**A table of lattice parameter b, lattice parameter a and density for crystals of space group Fddd that contain sulfur**

What follows is a table of 9 crystals of space group Fddd that contain sulfur together with their lattice parameter b, lattice parameter a and density. The values are not measured but calculated, using PET-MAD-S 1.6 as implemented in UPET.

```
crystal    b (Å)  a (Å)  density (g/cm³)
K2VAgS4    13.04  5.764              2.9
K2LiVS4    12.79  5.780              2.1
Na2SO4      9.70  5.850              2.7
K2NbAgS4   13.35  5.894              3.0
K2TaAgS4   13.30  5.930              3.7
Rb2TaAgS4  13.65  5.956              4.1
Cs2TaAgS4  14.16  5.996              4.3
Rb2Pd3S4   10.85  6.112              4.6
K2AgSbS4   13.42  6.414              3.1
```

The lattice parameters a range from 5.764 Å for K2VAgS4 up to 6.414 Å for K2AgSbS4. The density broadly follows the lattice parameter a, so that crystals whose lattice parameter a is larger tend to have a density that is higher too. A departure from this tendency is seen for K2AgSbS4 and Rb2TaAgS4. Of the two, K2AgSbS4 has the larger lattice parameter a, 6.414 Å compared with 5.956 Å, whereas its density, 3.1 g/cm³, is lower than the 4.1 g/cm³ of Rb2TaAgS4. In the series K2VAgS4 5.764 Å, K2NbAgS4 5.894 Å, K2TaAgS4 5.930 Å, where only one element changes as one moves down a group of the periodic table, the lattice parameter a rises at each step.